## Computed mean nearest-neighbour distances for crystals of space group Pmmm that contain silicon

Using LDA in VASP, we calculated the mean nearest-neighbour distances of 14 crystals of space group Pmmm that contain silicon, and the results are listed below. The mean atomic mass is not a calculated result. It follows directly from the formula.

| crystal | mean atomic mass (u) | mean nearest-neighbour distance (Å) |
|---|---|---|
| Si2SnCO8 | 26.2 | 1.76 |
| CoNi3Si8 | 38.3 | 2.29 |
| HfSi2SnO8 | 40.1 | 1.83 |
| Ti3NbSi4 | 43.6 | 2.57 |
| Ti7TaSi8 | 46.3 | 2.59 |
| ZrVSi2 | 49.6 | 2.63 |
| VMoSi2 | 50.8 | 2.49 |
| Ti3NbSi2Ge2 | 54.7 | 2.57 |
| ZrNbSi2 | 60.1 | 2.64 |
| Zn3SiTe | 70.4 | 2.47 |
| TaVSi2 | 72.0 | 2.52 |
| ZrHfSi2 | 81.5 | 2.71 |
| ZrTaSi2 | 82.1 | 2.64 |
| ZrWSi2 | 82.8 | 2.61 |

The table spans mean nearest-neighbour distance values from 1.76 Å for Si2SnCO8 up to 2.71 Å for ZrHfSi2. On the whole, mean nearest-neighbour distance and mean atomic mass go together here: where the mean nearest-neighbour distance is larger, the mean atomic mass is usually higher too. Exceptions exist. For Ti7TaSi8, the mean nearest-neighbour distance is 2.59 Å and the mean atomic mass 46.3 u, for Zn3SiTe they are 2.47 Å and 70.4 u, so the mean nearest-neighbour distance of Ti7TaSi8 is larger while its mean atomic mass is lower. ZrNbSi2 and ZrWSi2 have nearly the same mean nearest-neighbour distance (2.64 Å and 2.61 Å), but their mean atomic mass differs clearly: 60.1 u against 82.8 u.